For 13 crystals of space group P4/mmm, the density and mean nearest-neighbour distance were calculated in UPET at the PET-OMAD-S level and are listed in the table.

| crystal | density (g/cm³) | mean nearest-neighbour distance (Å) |
|---|---|---|
| Sc2AgRh | 7.1 | 2.84 |
| Tl2BrCl | 6.5 | 3.23 |
| In2AsP | 6.5 | 2.78 |
| Sc2CuAg | 6.0 | 2.86 |
| SrAl2SnO6 | 5.8 | 1.99 |
| KYTi2O6 | 4.7 | 2.07 |
| Ti4Nb3Al9 | 4.6 | 2.79 |
| CsNaPb2Br6 | 4.4 | 3.15 |
| Sr2AsH | 4.1 | 2.69 |
| KLiI2 | 3.5 | 3.29 |
| CaMgF4 | 3.3 | 2.21 |
| Al2PN | 3.3 | 2.30 |
| K4TeSe | 2.5 | 3.36 |

The largest mean nearest-neighbour distance in the table belongs to K4TeSe (3.36 Å), the smallest to SrAl2SnO6 (1.99 Å). In this set, the density does not follow the mean nearest-neighbour distance in any clear way.